## Computed volume per atom and effective electron mass for crystals that contain selenium

What follows are the calculated volume per atom and effective electron mass of 15 crystals that contain selenium. The method was SCAN, and the program was VASP. No calculation was needed for the mean atomic mass. The chemical formula fixes it.

```
crystal,mean atomic mass (u),volume per atom (Å³),electron mass (mₑ)
NbAu3Se4 (P-43m),125.0,26.51,0.171
RbBiSe2 (R-3m),113.1,32.13,0.186
Mg2PbTe2Se (Imm2),98.3,35.08,0.567
Ba3SeS2 (P-6m2),92.5,34.05,0.639
NbAg3Se4 (P-43m),91.6,28.97,1.210
MgCd2Se3 (Imm2),81.0,27.71,0.142
LuScAl2Se6 (P2_1/c),74.8,23.15,1.271
ZrGeSn2Se4S4 (C2),70.4,29.75,0.791
Ca3SnSe4 (Pmmm),69.4,26.52,0.156
La2HSeSF (P3m1),68.1,19.63,0.442
AlPSe4 (I-4),62.3,26.50,0.635
CaMg2Se3 (P-3m1),54.3,22.13,0.411
Ca3SeS2 (P-6m2),43.9,24.37,0.607
Mg3SeS2 (P-6m2),36.0,18.65,0.532
Ge2SeSO6 (Pm),35.2,15.91,0.739
```

Of all the crystals here, Mg2PbTe2Se has the largest volume per atom, at 35.08 Å³. Ge2SeSO6 has the smallest, at 15.91 Å³. Look down the table, and a pattern appears. A larger volume per atom generally goes with a higher mean atomic mass. ZrGeSn2Se4S4 and NbAu3Se4 go against this tendency. ZrGeSn2Se4S4 has the larger volume per atom, 29.75 Å³ against 26.51 Å³. Yet its mean atomic mass is lower, 70.4 u against 125.0 u. One more pair runs against the pattern, Ca3SeS2 and La2HSeSF. Of the two, Ca3SeS2 has the larger volume per atom, 24.37 Å³ against 19.63 Å³. Its mean atomic mass is still lower, at 43.9 u compared with 68.1 u for La2HSeSF.